Below are 7 films with (11-20) faces with their work function and maximum atomic spin moment, each calculated with AM05 using SIESTA 5.4.2. Before these calculations, all structures had been relaxed with PBEsol.

```
crystal         crystal structure                    film  work function (eV)  max. spin moment of an atom (μB)
FeNiAs2(11-20)                  –  7 Å, Fe at the surface                4.73                               1.5
MnNiTe2(11-20)               R-3m                   5.7 Å                3.84                               4.2
CrCuS2(11-20)                 R3m                   3.5 Å                4.74                               3.0
CrAgTe2(11-20)              P-3m1                   8.3 Å                4.72                               3.2
CoCu(11-20)                  R-3m                   4.9 Å                4.21                               1.8
Al2Co(11-20)                P-3m1                   6.9 Å                3.88                               1.1
NiPt(11-20)               WC type                   9.4 Å                4.66                               0.8
```

Across the table, the work function does not follow the maximum atomic spin moment in any obvious way. Of all the crystals listed, MnNiTe2(11-20) has the largest maximum atomic spin moment (4.2 μB) and NiPt(11-20) the smallest (0.8 μB).